Here we have 7 crystals of space group Im-3m, and for each one the table lists the maximum atomic spin moment, formation energy, density of states near the Fermi level and lattice parameter a, all calculated with PBE in the unnamed plane-wave code.

```
crystal   max. spin moment of an atom (μB)  formation energy (eV/atom)  DOS within 0.2 eV of the Fermi level (states/eV per atom)   a (Å)
Ti4Co3Ni                               0.9                      -0.383                                                      1.122  5.9791
Au7Mo                                  2.5                       0.267                                                      0.443  6.6176
Hf4Co3Ni                               0.9                      -0.384                                                      0.850  6.3406
Fe4Co3Ni                               2.8                      -0.022                                                      1.047  5.6910
Al4Co3Ni                               0.3                      -0.598                                                      0.541  5.7308
FeAu7                                  3.0                       0.127                                                      0.798  6.5383
Co3NiPt4                               2.1                       0.066                                                      1.622  6.0274
```

Of all the crystals here, FeAu7 gives the largest maximum atomic spin moment, 3.0 μB, and Al4Co3Ni the smallest maximum atomic spin moment, 0.3 μB. Most of the time, the crystal with the larger maximum atomic spin moment is also the one with the higher formation energy. Take Fe4Co3Ni and Au7Mo, though. The maximum atomic spin moment of Fe4Co3Ni is larger, 2.8 μB to 2.5 μB, but its formation energy, at -0.022 eV/atom, is lower than the 0.267 eV/atom of Au7Mo.